Using RPBE in Quantum ESPRESSO, we computed the density of states near the Fermi level and maximum atomic spin moment of 11 crystals that contain iron. The table summarizes these results. The crystal structures were relaxed beforehand with PBEsol.

| crystal | structure | DOS within 0.2 eV of the Fermi level (states/eV per atom) | max. spin moment of an atom (μB) |
|---|---|---|---|
| InFeO3 | R-3c | 0.60 | 2.3 |
| Fe2PdPt | Pmmm | 0.63 | 3.0 |
| Fe3Si | Fm-3m | 0.68 | 2.6 |
| ZrFe2 | cubic Laves | 0.74 | 1.9 |
| Fe2Co3Pt3 | P4mm | 0.77 | 2.9 |
| CrFeSi2 | P2_1 | 0.82 | 0.6 |
| Fe5Co4Ni | P4/mmm | 0.86 | 2.8 |
| GaFe3 | Fm-3m | 0.87 | 2.4 |
| Fe3Pb | Fm-3m | 0.88 | 2.7 |
| FeCoPt | Imm2 | 1.06 | 2.8 |
| FeCoPd | P3m1 | 1.17 | 2.8 |

The maximum atomic spin moment and the density of states near the Fermi level show no clear relation in this table. FeCoPd has the highest density of states near the Fermi level in the table, at 1.17 states/eV per atom. InFeO3 has the lowest, at 0.60 states/eV per atom.